The table below lists the formation energy, density, volume per atom and maximum atomic spin moment of 6 crystals of space group P6_3/mmc, and every value in it was calculated with PBEsol in VASP.

\begin{tabular}{lrrrr}
\hline
crystal & formation energy (eV/atom) & density (g/cm³) & volume per atom (Å³) & max. spin moment of an atom (μB) \\
\hline
Fe3GeC2 & 0.11 & 7.614 & 9.60 & 1.3 \\
MnNi2Sb & -0.08 & 8.682 & 14.06 & 3.6 \\
Lu2In3Co & -0.28 & 10.112 & 20.62 & 0.2 \\
NdCdAu & -0.58 & 11.136 & 22.55 & 3.2 \\
EuZnSb & -0.64 & 7.724 & 24.30 & 6.6 \\
CsNiCl3 & -1.26 & 3.888 & 25.45 & 1.4 \\
\hline
\end{tabular}

The crystal that comes first by volume per atom comes last by formation energy, and this reversal holds all the way through the table. Of all the crystals listed, CsNiCl3 has the largest volume per atom (25.45 Å³) and Fe3GeC2 the smallest (9.60 Å³).